Computed longitudinal speed of sound and mean nearest-neighbour distance for crystals that contain aluminium

Calculated longitudinal speed of sound and mean nearest-neighbour distance for 17 crystals that contain aluminium follow. Method: MACE-MPA-0+D3(BJ), program: MACE 0.3.16.

```
crystal              longitudinal speed of sound (km/s)  mean nearest-neighbour distance (Å)
Al3As2P (Imm2)                                      6.6                               2.3893
Mg2AlAgSe4 (I-42m)                                  4.3                               2.4676
ScZnAlO4 (R3m)                                      6.8                               1.9690
LuAlGa2O6 (R3)                                      6.5                               1.9382
Al4In2WO12 (P1)                                     6.6                               1.8990
Sc2Al2InN5 (I4/mmm)                                 8.8                               2.0149
YAlGa2O6 (R3)                                       7.0                               1.9499
Al4As3P (P-43m)                                     6.5                               2.4032
Al2AsP (R3m)                                        6.9                               2.3811
Al2PN (P3m1)                                        8.1                               2.0343
LuAl2GaO6 (Cm)                                      6.6                               1.8317
Zn2AlGa2InO8 (C2/m)                                 6.8                               1.9812
Al4As3PO16 (I-4)                                    4.1                               1.6791
LaAlCu2O4 (C2/m)                                    5.7                               1.9076
NbAlC2 (P6_3mc)                                     6.5                               2.0232
AlIn7O12 (P1)                                       6.1                               2.0751
Al8As5P3 (P2)                                       6.7                               2.3942
```

Mean nearest-neighbour distance ranges from 1.6791 Å for Al4As3PO16 to 2.4676 Å for Mg2AlAgSe4. No clear link between longitudinal speed of sound and mean nearest-neighbour distance appears in these data. Compare YAlGa2O6 and Al2AsP: longitudinal speed of sound nearly equal at 7.0 km/s and 6.9 km/s, mean nearest-neighbour distance well apart at 1.9499 Å and 2.3811 Å.

Some of these crystals exist only on paper. The calculations do not show which of them can be made.